# Crystals of two elements: density, longitudinal speed of sound, elastic constant C33 and bulk modulus

For 11 crystals of two elements, the density, longitudinal speed of sound, elastic constant C33 and bulk modulus were obtained from SevenNet-l3i5 calculations carried out with SevenNet, and the results are collected in the following table.

```
crystal            density (g/cm³)  longitudinal speed of sound (km/s)  C33 (GPa)  bulk modulus (GPa)
TiH2 (I4/mmm)                 3.85                                 7.2     153.01                 160
TiN (WC type)                 5.18                                 9.5     943.43                 262
Sn3N4 (P6_3/m)                5.63                                 5.2     224.78                 105
Cr3B2 (P4/mbm)                6.52                                 8.7     374.96                 300
Zr3O2 (R-3c)                  6.97                                 6.7     350.71                 228
Co6Cu (R-3m)                  8.94                                 5.3     330.07                 156
Lu2O3 (P-4m2)                 8.98                                 4.5     230.42                 127
Th5Sn3 (P6_3/mcm)            10.12                                 3.0      94.46                  66
HfB2 (P6/mmm)                11.11                                 6.5     464.94                 256
NiRu5 (P-3m1)                11.36                                 5.7     442.20                 264
NbPt8 (I4/mmm)               19.14                                 4.0     294.50                 236
```

Among the crystals in the table, TiN has the highest longitudinal speed of sound, at 9.5 km/s, while Th5Sn3 has the lowest, at 3.0 km/s. As a rule, those crystals whose longitudinal speed of sound is higher also have a bulk modulus that is higher. Not every pair follows the trend. TiH2, whose longitudinal speed of sound is higher than that of NiRu5 (7.2 km/s versus 5.7 km/s), has a bulk modulus of 160 GPa, which is lower than the 264 GPa found for NiRu5. A further counterexample is provided by Co6Cu and NbPt8. Although the longitudinal speed of sound of Co6Cu is higher (5.3 km/s against 4.0 km/s), its bulk modulus is lower, at 156 GPa as opposed to 236 GPa for NbPt8.